## Band gap and lattice parameter a for crystals of space group P-43m that contain sulfur

The following table gives band gap and lattice parameter a for 6 crystals of space group P-43m that contain sulfur. These are calculated values, obtained with VASP at the HSE06 level.

| crystal | band gap (eV) | a (Å) |
|---|---|---|
| Mg3ZnS4 | 4.1 | 5.5995 |
| Be4SO3 | 4.0 | 4.0855 |
| Mg4Se3S | 3.7 | 5.8716 |
| Be4S3O | 3.5 | 4.5935 |
| ZnCu3S4 | 0.0 | 5.2494 |
| Zn3CuS4 | 0.0 | 5.3725 |

The lattice parameter a ranges from 4.0855 Å for Be4SO3 to 5.8716 Å for Mg4Se3S. Comparing band gap with lattice parameter a across the table shows no obvious pattern. Splitting the table, the 3 crystals that contain zinc give a mean lattice parameter a of 5.4071 Å and the others 4.8502 Å.